Calculated minimum direct gaps of crystals that contain selenium

For 13 crystals that contain selenium, the minimum direct gaps given here were obtained from HSE06@PBE calculations carried out with GPAW 26.7.0. Each structure entered these calculations after a prior relaxation with PBEsol. The mean atomic mass is fixed by the formula of each crystal and is therefore not a calculated quantity.

| crystal | structure | minimum direct gap (eV) | mean atomic mass (u) |
|---|---|---|---|
| Ge6Te2Se3S | Pm | 0.5 | 80 |
| Pb8Te4Se3S | C2/m | 0.8 | 152 |
| Sb2Se3 | P6_1 | 1.5 | 96 |
| ZnPb4SeS4 | Cm | 1.7 | 110 |
| LiY3TeSeS3 | P-6 | 2.4 | 64 |
| MgZn3Se2S2 | Amm2 | 2.8 | 55 |
| YHSe | P-6m2 | 2.8 | 56 |
| LuBSe3 | R-3c | 2.9 | 85 |
| MgZnSe2 | Pmn2_1 | 2.9 | 62 |
| AlHSe2 | Pnma | 3.0 | 46 |
| Ca2TeSe | R3m | 3.3 | 72 |
| MgSe | rock salt | 3.6 | 52 |
| BaMo2Se2O11 | Cmc2_1 | 4.3 | 41 |

In general, a larger minimum direct gap goes along with a lower mean atomic mass in this set. The tendency does not hold for every pair. Ca2TeSe has the larger minimum direct gap (3.3 eV against 2.8 eV for MgZn3Se2S2), yet its mean atomic mass of 72 u is higher than that of MgZn3Se2S2, at 55 u.

Whether every crystal listed here can be made is not something these calculations reveal, and some are known only as computed structures.